### Minimum direct gaps of crystals of two elements

For 15 crystals of two elements we calculated the minimum direct gaps with PBEsol, using FLEUR MaX-R8.1. The results are collected in the table below. The structures were not relaxed in this step but had already been optimised with PBE+D3(BJ). The column for mean atomic mass requires no calculation, since it is fixed by the formula of each crystal.

```
crystal            mean atomic mass (u)  minimum direct gap (eV)
CdCl2 (R-3m)                      61.10                    3.531
WS2 (P6_3/mmc)                    82.65                    1.818
PbI2 (CdI2 type)                 153.67                    2.085
HfSe2 (CdI2 type)                112.14                    1.298
MgBr2 (CdI2 type)                 61.37                    4.235
CdBr2 (R-3m)                      90.74                    2.797
GaS (R-3m)                        50.89                    1.306
CdI2 (R-3m)                      122.07                    2.026
InTe (R3m)                       121.21                    0.162
ZnSe2 (Pa-3)                      74.44                    0.847
InTe (P6_3/mmc)                  121.21                    0.234
AuBr (I4_1/amd)                  138.44                    1.633
WS2 (R3m)                         82.65                    1.917
GeS2 (P4_2/nmc)                   45.58                    1.167
ZnO (P4_2/mnm)                    40.69                    0.700
```

At 4.235 eV, the minimum direct gap of MgBr2 is the largest in the set. The smallest value, 0.162 eV, belongs to InTe (R3m). We find no evident correlation between the minimum direct gap and the mean atomic mass across these crystals. Crystals that contain bromine, of which there are 3, show a mean minimum direct gap of 2.888 eV, against 1.424 eV for the rest of the table. In the series CdCl2 3.531 eV, CdBr2 2.797 eV, CdI2 2.026 eV, in which a single element is replaced by the next one down its group, the minimum direct gap decreases at each step. HfSe2 and GaS have almost the same minimum direct gap (1.298 eV and 1.306 eV) but clearly different values of the mean atomic mass (112.14 u and 50.89 u).